Calculated mean nearest-neighbour distance and density of crystals that contain silicon

For 11 crystals that contain silicon, the mean nearest-neighbour distance and density were calculated with PET-OMat-S+D3(BJ) using UPET 0.3.1 and are given below.

| crystal | structure | mean nearest-neighbour distance (Å) | density (g/cm³) |
|---|---|---|---|
| Si2N2O | Cmc2_1 | 1.6720 | 2.801 |
| Na2ZnSi2O6 | Fdd2 | 1.7736 | 3.091 |
| TiSi4C5 | R3m | 1.8958 | 3.386 |
| GeSiC2 | P3m1 | 1.9111 | 4.675 |
| SiGe5N8 | Pm | 1.8100 | 4.922 |
| SnSiO4 | Cmmm | 1.8433 | 5.804 |
| CoSi | P2_13 | 2.2868 | 6.884 |
| HfSiC2 | P3m1 | 1.9802 | 7.378 |
| Hf3Si3N8 | R3 | 1.8001 | 7.507 |
| NiRuSi2 | P2_1 | 2.3547 | 7.559 |
| HfSiS | P4/nmm | 2.5739 | 8.168 |

As a rule, crystals whose mean nearest-neighbour distance is larger also have a higher density. The tendency is not followed by GeSiC2 and Hf3Si3N8. Although the mean nearest-neighbour distance of GeSiC2 is larger (1.9111 Å against 1.8001 Å), its density is lower than that of Hf3Si3N8 (4.675 g/cm³ against 7.507 g/cm³).